## Calculated elastic constant C13 and elastic constant C33 for crystals that contain carbon

This entry holds the elastic constant C13 and elastic constant C33 of 9 crystals that contain carbon, as calculated with PET-MAD-S 1.6 in UPET. The mean atomic mass needs no calculation, since it follows from the formula of each crystal.

| crystal | mean atomic mass (u) | C13 (GPa) | C33 (GPa) |
|---|---|---|---|
| Ge5Sn4C (R3m) | 85.0 | 33 | 116.41 |
| GeSn2C (P-4m2) | 80.5 | 61 | 122.90 |
| Zr4HgGeC2 (P-6m2) | 82.8 | 70 | 188.62 |
| Sb2CS (R3m) | 71.9 | 10 | 190.44 |
| HfTi3P3C (R3m) | 53.4 | 118 | 242.57 |
| LaAl3C3 (P6_3/mmc) | 36.6 | 64 | 299.47 |
| GeSiC2 (P6_3mc) | 31.2 | 51 | 481.16 |
| HfMoC2 (P4/mmm) | 74.6 | 117 | 561.38 |
| TaSiC2 (R-3m) | 58.3 | 122 | 623.79 |

Broadly, a higher mean atomic mass comes with a lower elastic constant C33 in this table, although the pattern is not strict. For HfMoC2 and HfTi3P3C the order is different: HfMoC2 has the higher mean atomic mass (74.6 u versus 53.4 u), while its elastic constant C33 (561.38 GPa) is higher than that of HfTi3P3C (242.57 GPa). The highest elastic constant C33 in the table belongs to TaSiC2 (623.79 GPa), the lowest to Ge5Sn4C (116.41 GPa).